The table below lists the density of states near the Fermi level and work function of 13 films with (100) faces, all calculated with PBE in Quantum ESPRESSO. Before these calculations, the structures had been relaxed with LDA.

| crystal | crystal structure | film | DOS within 0.2 eV of the Fermi level (states/eV per atom) | work function (eV) |
|---|---|---|---|---|
| InAu3(100) | Pmmn | 9.4 Å | 0.4 | 4.80 |
| Ti3MoN2(100) | Imm2 | 6.2 Å | 0.7 | 3.67 |
| TaRe(100) | Cmmm | 7.9 Å | 1.0 | 4.04 |
| Mn3P2Te(100) | – | 8 Å, Te at the surface | 0.7 | 4.38 |
| Al2W(100) | Cmmm | 7.3 Å | 0.8 | 4.46 |
| TaWMo(100) | Fmm2 | 7.9 Å | 1.0 | 4.10 |
| LaNiBN(100) | P4/nmm | 5.6 Å | 0.5 | 2.91 |
| Pt2SiGe(100) | – | 7 Å, Ge at the surface | 0.4 | 4.79 |
| MnP(100) | – | 8 Å, P at the surface | 1.0 | 4.91 |
| Hf2Si(100) | I4/mcm | 9.7 Å | 0.7 | 3.06 |
| VO2(100) | P4_2/mnm | 6.8 Å | 0.9 | 5.49 |
| Pt4Si2GePb(100) | – | 7 Å, Pb at the surface | 0.4 | 4.36 |
| ZrTiSi3Ge(100) | C2 | 8.6 Å | 0.4 | 4.03 |

The work function runs from 2.91 eV for LaNiBN(100) up to 5.49 eV for VO2(100). I don't see any clear relation between density of states near the Fermi level and work function in this table.